We calculate the maximum atomic spin moment and gap between filled and empty levels of 15 point defects in crystals that contain oxygen with PBE, using CP2K, and collect the values in the table below. A relaxation with PBEsol precedes these calculations and supplies the crystal structures.

```json
[
  {"crystal": "ScTlMo2O8", "crystal structure": "P-3m1", "defect": "4.17% P", "max. spin moment of an atom (μB)": 0.71, "gap between filled and empty levels (eV)": 0.00},
  {"crystal": "V2AuSbO7", "crystal structure": "C2", "defect": "16.7% Ti", "max. spin moment of an atom (μB)": 0.39, "gap between filled and empty levels (eV)": 0.00},
  {"crystal": "MgCdSn2O6", "crystal structure": "R3", "defect": "25% Al", "max. spin moment of an atom (μB)": 0.15, "gap between filled and empty levels (eV)": 0.00},
  {"crystal": "KClO3", "crystal structure": "R3m", "defect": "Sr-doped, cell of 35 atoms", "max. spin moment of an atom (μB)": 0.19, "gap between filled and empty levels (eV)": 0.00},
  {"crystal": "BaO2", "crystal structure": "Immm", "defect": "Ba vacancy, −1.6% biaxial strain in the (100) plane, cell of 23 atoms", "max. spin moment of an atom (μB)": 0.21, "gap between filled and empty levels (eV)": 0.00},
  {"crystal": "Al2O3", "crystal structure": "C2/m", "defect": "Al vacancy (6-fold site), cell of 29 atoms", "max. spin moment of an atom (μB)": 0.59, "gap between filled and empty levels (eV)": 0.00},
  {"crystal": "HfPbO3", "crystal structure": "Pbam", "defect": "In-doped, cell of 40 atoms", "max. spin moment of an atom (μB)": 0.67, "gap between filled and empty levels (eV)": 0.04},
  {"crystal": "SiGe2SnO8", "crystal structure": "C2", "defect": "Ga-doped, cell of 24 atoms", "max. spin moment of an atom (μB)": 0.46, "gap between filled and empty levels (eV)": 0.29},
  {"crystal": "Ba2SrTi3O9", "crystal structure": "Amm2", "defect": "11.1% N", "max. spin moment of an atom (μB)": 0.85, "gap between filled and empty levels (eV)": 0.30},
  {"crystal": "SrTiO3", "crystal structure": "P4/mmm", "defect": "N-doped, +1% biaxial strain in the (001) plane, cell of 30 atoms", "max. spin moment of an atom (μB)": 0.75, "gap between filled and empty levels (eV)": 0.37},
  {"crystal": "LaYAl2O6", "crystal structure": "R32", "defect": "Pb-doped, cell of 40 atoms", "max. spin moment of an atom (μB)": 0.46, "gap between filled and empty levels (eV)": 0.40},
  {"crystal": "HfSiGe2O8", "crystal structure": "Cmmm", "defect": "6.25% N", "max. spin moment of an atom (μB)": 0.87, "gap between filled and empty levels (eV)": 0.41},
  {"crystal": "ZrHf3O8", "crystal structure": "Pmm2", "defect": "N-doped, cell of 24 atoms", "max. spin moment of an atom (μB)": 0.67, "gap between filled and empty levels (eV)": 0.43},
  {"crystal": "TiO2", "crystal structure": "P4_2/mnm", "defect": "N-doped, cell of 24 atoms", "max. spin moment of an atom (μB)": 0.80, "gap between filled and empty levels (eV)": 0.62},
  {"crystal": "Si2N2O", "crystal structure": "Cmc2_1", "defect": "As-doped, cell of 30 atoms", "max. spin moment of an atom (μB)": 0.92, "gap between filled and empty levels (eV)": 0.97}
]
```

The 3 crystals that contain silicon have a mean gap between filled and empty levels of 0.56 eV, the others a mean of 0.18 eV. The table shows a tendency for the gap between filled and empty levels to increase along with the maximum atomic spin moment. Counter to this tendency, the gap between filled and empty levels of ScTlMo2O8 with 4.17% P (0.00 eV) is smaller than that of Ga-doped SiGe2SnO8 (0.29 eV), even though the maximum atomic spin moment of ScTlMo2O8 with 4.17% P is larger (0.71 μB vs 0.46 μB).